This table holds the formation energies that I calculated for 10 crystals that contain carbon. The calculations were done with PBEsol in Quantum ESPRESSO 7.5. I derived the mean atomic mass from each formula. It is not a calculated result.

```
crystal            formation energy (eV/atom)  mean atomic mass (u)
Hf3CN (R32)                            -1.170                   112
AlAg2BC2 (P-6m2)                        0.797                    46
NbWCN (Pm)                             -0.427                    76
HfTaAl4C5 (R3m)                        -0.351                    48
Si3Ge2PbC2 (Pmm2)                       0.378                    58
HfWC2 (P-3m1)                          -0.152                    97
ZrHf4C5 (Immm)                         -1.002                    87
SnC (Pnnm)                              0.803                    65
W2Mo4Si3C3 (P321)                      -0.139                    73
Zr3Hf3C2N2 (R3)                        -1.165                    86
```

Sorting by mean atomic mass shows a tendency: the crystals with a higher mean atomic mass mostly have a lower formation energy. An exception is HfWC2: its mean atomic mass (97 u) is higher than that of NbWCN (76 u), yet its formation energy (-0.152 eV/atom) is higher than that of NbWCN (-0.427 eV/atom). I separated the 5 crystals that contain hafnium from the rest. Their mean formation energy is -0.768 eV/atom, that of the rest 0.282 eV/atom.